**Computed band gaps of selected crystals that contain cadmium**

Listed below are the calculated band gaps of 7 crystals that contain cadmium. The calculations were done with PBEsol in ABINIT 10.8.3. All structures were taken from an earlier relaxation with r2SCAN. The column with the mean atomic mass contains no calculated values. These follow from the formula of each crystal.

```json
[
  {"crystal": "ZnCd4Te5 (Imm2)", "mean atomic mass (u)": 115.3, "band gap (eV)": 0.612},
  {"crystal": "CdSnO3 (C2/m)", "mean atomic mass (u)": 55.8, "band gap (eV)": 0.625},
  {"crystal": "CdTe (wurtzite)", "mean atomic mass (u)": 120.0, "band gap (eV)": 0.590},
  {"crystal": "Mg3ZnCd2Se3S3 (Cm)", "mean atomic mass (u)": 58.0, "band gap (eV)": 1.593},
  {"crystal": "CdSe (wurtzite)", "mean atomic mass (u)": 95.7, "band gap (eV)": 0.482},
  {"crystal": "MgCdW2O8 (P2)", "mean atomic mass (u)": 52.7, "band gap (eV)": 3.143},
  {"crystal": "CdS (wurtzite)", "mean atomic mass (u)": 72.2, "band gap (eV)": 1.028}
]
```

The band gap ranges from 0.482 eV for CdSe to 3.143 eV for MgCdW2O8. Looking down the table, one sees that the mean atomic mass mostly runs opposite to the band gap: crystals with a larger band gap usually have a lower mean atomic mass. A comparison of ZnCd4Te5 with CdSe runs against this tendency: ZnCd4Te5 has a larger band gap (0.612 eV against 0.482 eV), and yet its mean atomic mass, 115.3 u, is higher than the 95.7 u of CdSe. The band gap goes up at some steps and down at others in the series CdS 1.028 eV, CdSe 0.482 eV, CdTe 0.590 eV, in which one element moves down its group while the rest stays the same.